## Calculated values of minimum direct gaps, crystals that contain aluminium

For 12 crystals that contain aluminium, the minimum direct gaps were calculated with PW91 in VASP 6.6.1. The results are given below. All structures had previously been relaxed with r2SCAN. The column for mean atomic mass is derived from the formula of each crystal and involves no calculation.

```
crystal         structure  minimum direct gap (eV)  mean atomic mass (u)
Al3Ga3Sb4As2           Cm                    0.422                  77.2
AlGaInAs3              Cm                    0.547                  72.7
BaTa2Al2Pb3O12       I4mm                    1.716                  68.3
AlInBAs3               Cm                    0.503                  62.9
BaNb2Al2Pb3O12       I4mm                    1.052                  59.5
Y2AlN3               C2/m                    0.641                  41.1
Al2AsP             Pmn2_1                    1.691                  40.0
Sr2NbAlO6          P4/mmm                    1.149                  39.1
RbAlF4             P4/mmm                    7.670                  31.4
RbAlF4             P4/mbm                    7.471                  31.4
RbAlF4               Pmmn                    7.417                  31.4
ScAlO3               C2/c                    4.002                  24.0
```

Crystals with a higher mean atomic mass tend to have a smaller minimum direct gap, though not without exception. Compare BaTa2Al2Pb3O12 and Y2AlN3: the mean atomic mass is 68.3 u for BaTa2Al2Pb3O12 and 41.1 u for Y2AlN3, so BaTa2Al2Pb3O12 has the higher mean atomic mass. Its minimum direct gap is nevertheless larger, at 1.716 eV against 0.641 eV. The tendency also fails for RbAlF4 (P4/mmm) relative to ScAlO3. The mean atomic mass of RbAlF4 (P4/mmm) is higher (31.4 u compared with 24.0 u), whereas its minimum direct gap is larger, with 7.670 eV compared with 4.002 eV. Averaged over the 3 crystals that contain fluorine, the minimum direct gap is 7.519 eV. For the rest of the table the mean is 1.303 eV. The minimum direct gap ranges from 0.422 eV for Al3Ga3Sb4As2 to 7.670 eV for RbAlF4 (P4/mmm). The calculations say nothing about whether all of these crystals can be made, and some of them exist only on paper.